Table of density of states near the Fermi level and maximum atomic spin moment for films with (001) faces

The table below lists the density of states near the Fermi level and maximum atomic spin moment of 8 films with (001) faces, as I calculated them with PW91 in FLEUR. The structures used here were relaxed beforehand with PBEsol.

```
crystal,crystal structure,film,DOS within 0.2 eV of the Fermi level (states/eV per atom),max. spin moment of an atom (μB)
CoNi2CuPt(001),–,"12 Å, Pt at the surface",1.3,1.694
FeCo(001),Cmme,7.9 Å,1.3,2.583
CoPt(001),–,"9 Å, Pt at the surface",1.2,1.966
Co2PtSi(001),–,"9 Å, Si at the surface",1.1,1.192
FeCo2Pt(001),–,"9 Å, Fe at the surface",0.9,2.916
Al4FeCo(001),–,"13 Å, Fe at the surface",0.7,2.321
MnSe(001),–,"8 Å, Mn at the surface",0.4,4.165
MnZn2Se3(001),–,"8 Å, Zn at the surface",0.4,4.008
```

Crystals with a higher density of states near the Fermi level mostly have a smaller maximum atomic spin moment. I note FeCo(001) and Co2PtSi(001) as one departure from the rule. The density of states near the Fermi level of FeCo(001) (1.3 states/eV per atom) is higher than that of Co2PtSi(001) (1.1 states/eV per atom), and still its maximum atomic spin moment, 2.583 μB, is larger than 1.192 μB. In this table the largest maximum atomic spin moment belongs to MnSe(001), with 4.165 μB, and the smallest maximum atomic spin moment to Co2PtSi(001), with 1.192 μB. Separating out the 4 crystals that contain platinum gives a mean maximum atomic spin moment of 1.942 μB for them and 3.269 μB for the rest.